The gap between filled and empty levels and maximum atomic spin moment of 7 silicon vacancies in crystals that contain oxygen were calculated with PBE in SIESTA 5.4.2 and are gathered in the table that follows. Structural relaxation was done separately, with PBEsol, prior to the calculations reported here.

```
crystal    crystal structure                                      defect  gap between filled and empty levels (eV)  max. spin moment of an atom (μB)
Si2N2O                Cmc2_1                Si vacancy, cell of 29 atoms                                       0.2                               0.9
HfSiO4                  Cmmm                Si vacancy, cell of 23 atoms                                       0.0                               0.5
ZrSi3O8                   P3  Si vacancy (site 3 of 3), cell of 35 atoms                                       0.1                               0.6
ZnCdSi2O6                 R3  Si vacancy (site 2 of 2), cell of 39 atoms                                       0.0                               0.5
SnSiO4               P-42_1m                Si vacancy, cell of 23 atoms                                       0.0                               0.6
Si3GeO8                  P-4  Si vacancy (site 2 of 2), cell of 23 atoms                                       0.4                               0.8
SiO2                      C2  Si vacancy (site 1 of 2), cell of 35 atoms                                       0.6                               0.7
```

Sorting the table by maximum atomic spin moment shows the gap between filled and empty levels changing in the same direction in most cases, if not in all. Among the crystals that break the pattern are the Si vacancy in Si2N2O and the Si vacancy in SiO2, where a larger maximum atomic spin moment for the Si vacancy in Si2N2O (0.9 μB against 0.7 μB) goes with a smaller gap between filled and empty levels (0.2 eV against 0.6 eV).